### Outward shift of the neighbours, density of states near the Fermi level, maximum shift of a host atom and defect formation energy across point defects in crystals that contain tantalum

We calculated the outward shift of the neighbours, density of states near the Fermi level, maximum shift of a host atom and defect formation energy of 7 point defects in crystals that contain tantalum with PBEsol, using VASP 6.6.1, and collected the results in the table below.

```
crystal	crystal structure	defect	mean outward shift of neighbours (Å)	DOS within 0.4 eV of the Fermi level (states/eV per atom)	max. shift of a host atom (Å)	defect formation energy (eV)
Ta3NbC4	Pmmm	C vacancy (site 2 of 3), cell of 31 atoms	0.075	0.336	0.082	0.530
Ta2NbRu3	P4/mmm	Ta-on-Nb antisite, cell of 24 atoms	-0.006	0.853	0.012	-0.090
TaB	Cmcm	B vacancy, cell of 27 atoms	0.056	0.263	0.056	1.258
TiTaSi4	F222	Ti-on-Si antisite (10-fold site), cell of 36 atoms	0.019	0.326	0.098	1.017
TaReTe2S2	Imm2	S-on-Re antisite, cell of 24 atoms	-0.142	0.397	0.287	2.095
Ta2Nb3N5	P-6m2	Nb vacancy (site 1 of 2), cell of 39 atoms	0.077	0.231	0.155	4.027
Ti2TaN3	P-3m1	N vacancy (site 3 of 3), cell of 47 atoms	0.001	0.416	0.067	2.039
```

Of all entries, the Nb vacancy in Ta2Nb3N5 has the largest outward shift of the neighbours (0.077 Å) and the S-on-Re antisite in TaReTe2S2 the smallest outward shift of the neighbours (-0.142 Å). The outward shift of the neighbours mostly goes down as the density of states near the Fermi level goes up. The tendency does not hold for the C vacancy in Ta3NbC4 and the B vacancy in TaB. With 0.336 states/eV per atom, the C vacancy in Ta3NbC4 has a higher density of states near the Fermi level than the B vacancy in TaB (0.263 states/eV per atom), while its outward shift of the neighbours, 0.075 Å, is larger than that of the B vacancy in TaB (0.056 Å). The mean outward shift of the neighbours is 0.049 Å among the 3 crystals that contain niobium and -0.016 Å among the others. The defects are neutral. Their energies are for atoms exchanged with the pure elements.